Below, density, lattice parameter a, maximum atomic spin moment and Fermi velocity for 9 crystals of the WC type. All of it was calculated in VASP at the PBE level.

<table>
<tr><th>crystal</th><th>density (g/cm³)</th><th>a (Å)</th><th>max. spin moment of an atom (μB)</th><th>mean Fermi velocity (×10⁵ m/s)</th></tr>
<tr><td>NiCu</td><td>8.938</td><td>2.509</td><td>0.18</td><td>3.3</td></tr>
<tr><td>CoRh</td><td>10.473</td><td>2.657</td><td>1.94</td><td>3.5</td></tr>
<tr><td>NiPt</td><td>15.475</td><td>2.721</td><td>0.81</td><td>2.5</td></tr>
<tr><td>FePd</td><td>9.690</td><td>2.724</td><td>2.91</td><td>3.2</td></tr>
<tr><td>FePt</td><td>14.807</td><td>2.728</td><td>2.88</td><td>3.7</td></tr>
<tr><td>TmSc</td><td>6.319</td><td>3.433</td><td>1.21</td><td>0.7</td></tr>
<tr><td>ErLu</td><td>9.146</td><td>3.561</td><td>2.40</td><td>0.9</td></tr>
<tr><td>LaTm</td><td>7.088</td><td>3.733</td><td>1.25</td><td>0.9</td></tr>
<tr><td>TbTe</td><td>7.589</td><td>4.201</td><td>5.70</td><td>0.7</td></tr>
</table>

TbTe has the largest lattice parameter a in the table, 4.201 Å, while NiCu has the smallest, 2.509 Å. As the lattice parameter a goes up, the Fermi velocity mostly goes down. The trend fails for FePt and NiCu. FePt leads in lattice parameter a, 2.728 Å to 2.509 Å, and yet its Fermi velocity of 3.7 ×10⁵ m/s is higher than the 3.3 ×10⁵ m/s of NiCu.